Calculated density, band gap and effective hole mass of crystals of three elements

The table below lists the calculated density, band gap and effective hole mass of 17 crystals of three elements. All values were obtained with r2SCAN in VASP 6.6.1.

| crystal | structure | density (g/cm³) | band gap (eV) | hole mass (mₑ) |
|---|---|---|---|---|
| ZnGeN2 | Pna2_1 | 6.052 | 2.298 | 0.56 |
| YAlO3 | R-3c | 5.395 | 5.664 | 0.97 |
| K3SF | Pm-3m | 2.213 | 3.102 | 1.10 |
| Ga3InAs4 | P-43m | 5.364 | 0.543 | 0.09 |
| AlSbO3 | cubic perovskite | 6.353 | 1.442 | 0.30 |
| Li6BiAs | P4/mmm | 4.071 | 0.864 | 0.29 |
| Ca2SnO4 | I4/mmm | 4.527 | 3.668 | 1.29 |
| Na4Ag5P3 | P-1 | 3.116 | 0.557 | 0.63 |
| Y2Br3N | Ibam | 4.891 | 3.385 | 0.67 |
| GeSnN2 | Ima2 | 6.532 | 0.940 | 0.58 |
| ScTaO4 | P2_1/c | 6.714 | 3.114 | 2.52 |
| LaLuO3 | Pnma | 8.179 | 4.728 | 1.16 |
| Sc2GeS4 | Cccm | 3.327 | 1.123 | 0.42 |
| In4AsP3 | Cm | 4.931 | 0.815 | 0.16 |
| Cs3RbAu4 | Im-3m | 6.925 | 0.838 | 0.20 |
| HfSnO4 | P-4m2 | 8.950 | 2.568 | 1.69 |
| ZrTi3O8 | Immm | 4.544 | 2.366 | 2.17 |

The largest band gap in the table belongs to YAlO3, at 5.664 eV, and the smallest to Ga3InAs4, at 0.543 eV. The effective hole mass and the band gap tend to rise together: a larger effective hole mass usually comes with a larger band gap.

Not every pair follows the rule. For ZrTi3O8 the effective hole mass is 2.17 mₑ and for YAlO3 it is 0.97 mₑ, yet the band gap of ZrTi3O8 (2.366 eV) is smaller than that of YAlO3 (5.664 eV). The 7 crystals that contain oxygen have a mean band gap of 3.364 eV, the others one of 1.446 eV.